For 10 crystals of three elements, the effective electron mass, Poisson's ratio, elastic constant C13 and elastic constant C11 were calculated with PBEsol using VASP. The results are tabulated below.

| crystal | structure | electron mass (mₑ) | Poisson's ratio | C13 (GPa) | C11 (GPa) |
|---|---|---|---|---|---|
| K3IBr2 | P-6m2 | 0.367 | 0.297 | 9 | 19.79 |
| GeSnSe4 | I-4 | 0.185 | 0.254 | 19 | 28.03 |
| LiSbSe2 | R-3m | 0.167 | 0.246 | 25 | 90.54 |
| Mg2SeS | R3m | 0.220 | 0.358 | 36 | 80.86 |
| BaTiSe3 | P3m1 | 0.698 | 0.338 | 41 | 82.68 |
| Mg3Hg2Se5 | I-4m2 | 0.092 | 0.364 | 43 | 74.45 |
| MgPb2S3 | P-3m1 | 0.269 | 0.285 | 50 | 99.97 |
| ZnGeO3 | R-3 | 0.228 | 0.363 | 102 | 356.52 |
| CdGeO3 | R-3c | 0.177 | 0.297 | 110 | 362.62 |
| B3AsN2 | I-4m2 | 0.267 | 0.165 | 134 | 561.65 |

A higher elastic constant C13 tended to go with a higher elastic constant C11 in this table. One case ran the other way: Mg3Hg2Se5, with the higher elastic constant C13 (43 GPa against 25 GPa for LiSbSe2), had an elastic constant C11 of 74.45 GPa, lower than the 90.54 GPa of LiSbSe2.